### Computed densities of states near the Fermi level for crystals that contain calcium

For 9 crystals that contain calcium, the densities of states near the Fermi level were calculated with PBEsol, using SIESTA, and are collected in the table. All structures had previously been relaxed using r2SCAN. The mean atomic mass is not a calculated result. It follows directly from the chemical formula.

```
crystal      structure  DOS within 0.2 eV of the Fermi level (states/eV per atom)  mean atomic mass (u)
KCaNbWO6         F-43m                                                       0.23                 45.19
CaAl6            Pm-3m                                                       0.21                 28.85
Ca3Hf3Cd2C2      P-4m2                                                       0.88                 90.45
CaPd2As2        I4/mmm                                                       0.37                 80.55
CaZn2Sb2         P-3m1                                                       0.02                 82.87
CaP6             Pm-3m                                                       0.48                 32.27
Ca2ZrRuO6       P4/mmm                                                       0.33                 36.84
CaCuP         P6_3/mmc                                                       0.15                 44.87
CaC6             Pm-3m                                                       0.54                 16.02
```

The highest density of states near the Fermi level in the table is found for Ca3Hf3Cd2C2 (0.88 states/eV per atom), the lowest for CaZn2Sb2 (0.02 states/eV per atom). Across the table, the mean atomic mass shows no clear dependence on the density of states near the Fermi level.